This table collects PET-MAD-S 1.6 results for the density, elastic constant C13, bulk modulus and elastic constant C44 of 14 crystals of four elements. I performed the calculations with UPET.

| crystal | density (g/cm³) | C13 (GPa) | bulk modulus (GPa) | C44 (GPa) |
|---|---|---|---|---|
| Ta2WCN2 (P3m1) | 15.084 | 121 | 281.3 | 203.5 |
| ZrMoCN (P-3m1) | 7.531 | 190 | 252.6 | 171.1 |
| Ti3Ta2NbC6 (P3m1) | 8.683 | 156 | 246.6 | 200.8 |
| ZnIrRuSn (P4mm) | 13.244 | 134 | 191.7 | 91.0 |
| Ti2MoSiC2 (P6_3mc) | 5.645 | 141 | 186.8 | 155.0 |
| La2CdPd4Pb (P-3m1) | 9.587 | 60 | 80.8 | 25.2 |
| Al2InBAs4 (P3m1) | 4.535 | 38 | 73.4 | 33.8 |
| Al3Ga4As4P3 (R3m) | 4.101 | 34 | 70.7 | 37.9 |
| Zn4CdSeS4 (R3m) | 4.531 | 42 | 67.6 | 23.2 |
| Zn5CdTe5S (P3m1) | 5.480 | 28 | 47.7 | 18.2 |
| Zn5HgTe5Se (P3m1) | 6.014 | 27 | 46.6 | 18.9 |
| KTiPBr2 (P-6m2) | 3.257 | 17 | 41.2 | 23.8 |
| Rb2Mg2SbP (P4mm) | 3.417 | 13 | 25.0 | 13.3 |
| Ba2Hf2P3F3 (P-6m2) | 5.569 | 4 | 18.9 | 6.7 |

Of all entries, Ta2WCN2 has the highest density (15.084 g/cm³) and KTiPBr2 the lowest (3.257 g/cm³). Crystals with a higher density tend to have a higher bulk modulus as well. Compare Zn5HgTe5Se and Al2InBAs4. The density of Zn5HgTe5Se is higher (6.014 g/cm³ against 4.535 g/cm³), but its bulk modulus is lower (46.6 GPa against 73.4 GPa), contrary to the tendency. The tendency fails as well for Ba2Hf2P3F3 against Al3Ga4As4P3: the density is higher for Ba2Hf2P3F3 (5.569 g/cm³ vs. 4.101 g/cm³), but the bulk modulus of Ba2Hf2P3F3 is lower (18.9 GPa vs. 70.7 GPa). For Ti2MoSiC2 and Ba2Hf2P3F3, the bulk moduli (186.8 GPa and 18.9 GPa) differ clearly, although the densities (5.645 g/cm³ and 5.569 g/cm³) are nearly the same.